We report the transverse speed of sound and density of 9 crystals that contain molybdenum. The values were obtained from EAM calculations in LAMMPS 22 Jul 2025.

\begin{tabular}{lrrr}
\hline
crystal & structure & transverse speed of sound (km/s) & density (g/cm³) \\
\hline
Fe2Ni2Mo & C2/m & 2.614 & 8.630 \\
FeMo2 & P-3m1 & 3.236 & 9.531 \\
CoMo15 & Pm-3m & 3.405 & 10.055 \\
TaMo7 & C2/m & 3.240 & 11.162 \\
WMo3 & C2/m & 3.257 & 12.429 \\
Ta2Mo3 & I4/mmm & 2.692 & 13.100 \\
W3Mo5 & C2 & 3.177 & 13.574 \\
W3Mo5 & Cmm2 & 3.170 & 13.587 \\
W3Mo & Fm-3m & 2.952 & 16.910 \\
\hline
\end{tabular}

For these crystals, knowing the transverse speed of sound says little about the density. The highest transverse speed of sound in the table belongs to CoMo15, at 3.405 km/s, and the lowest transverse speed of sound to Fe2Ni2Mo, at 2.614 km/s.